Calculated band gaps of crystals of space group P2_1/m

For 7 crystals of space group P2_1/m, I calculated the band gaps with LDA in PySCF 2.15.1. The results are in the table below. The structures were not relaxed in these calculations but had been relaxed with PBEsol before. The mean atomic mass is simply derived from the formula and is not a calculated result.

<table>
<tr><th>crystal</th><th>mean atomic mass (u)</th><th>band gap (eV)</th></tr>
<tr><td>Si2GeN4</td><td>26.40</td><td>3.63</td></tr>
<tr><td>AgBi2S3Br</td><td>100.27</td><td>0.37</td></tr>
<tr><td>TlPbI2Br</td><td>149.06</td><td>1.52</td></tr>
<tr><td>Ta2Se3</td><td>119.76</td><td>0.00</td></tr>
<tr><td>Pb3TeSe2</td><td>151.19</td><td>0.25</td></tr>
<tr><td>Nb2Se3</td><td>84.55</td><td>0.00</td></tr>
<tr><td>In2BiSb</td><td>140.09</td><td>0.00</td></tr>
</table>

There is no evident connection between the band gap and the mean atomic mass among these crystals. The 3 crystals that contain selenium have a mean band gap of 0.08 eV, the others one of 1.38 eV.

As a rule, the band gaps from LDA fall below the measured values.